The table below collects the band gap and lattice parameter a for 13 crystals of space group R3m that contain bismuth, computed with rVV10 in VASP. Keep in mind that the mean atomic mass is not an output of the calculations, because the formula fixes it. Whether all of these crystals can be made is not something these calculations show, and some are known only on paper.

```
crystal      mean atomic mass (u)  band gap (eV)   a (Å)
GeBiSbS4                     75.9           0.23  3.9744
InBiS3                       84.0           0.96  3.9824
SiPbBi2                     163.3           0.00  4.0035
InBi2SbS6                    84.7           0.60  4.0057
Au2Bi2PNCl2                 116.0           0.00  4.0073
SnBiSbS4                     82.5           0.44  4.0667
GeBiSbSe4                   102.8           0.37  4.1368
InBiSe3                     112.1           0.58  4.1523
GeBi2Te2Se2                 129.1           0.23  4.3010
InBiTe2Se                   131.6           0.17  4.3365
GeBiSbTe4                   130.5           0.00  4.3998
Bi2Te3                      160.2           0.17  4.4681
SnBiSbTe4                   137.1           0.23  4.4842
```

On the whole, mean atomic mass and band gap pull in opposite directions, in the sense that crystals whose mean atomic mass is higher mostly have a smaller band gap. Not every pair fits. With 112.1 u, InBiSe3 has a higher mean atomic mass than GeBiSbS4 (75.9 u), and still its band gap of 0.58 eV is larger than that of GeBiSbS4, 0.23 eV.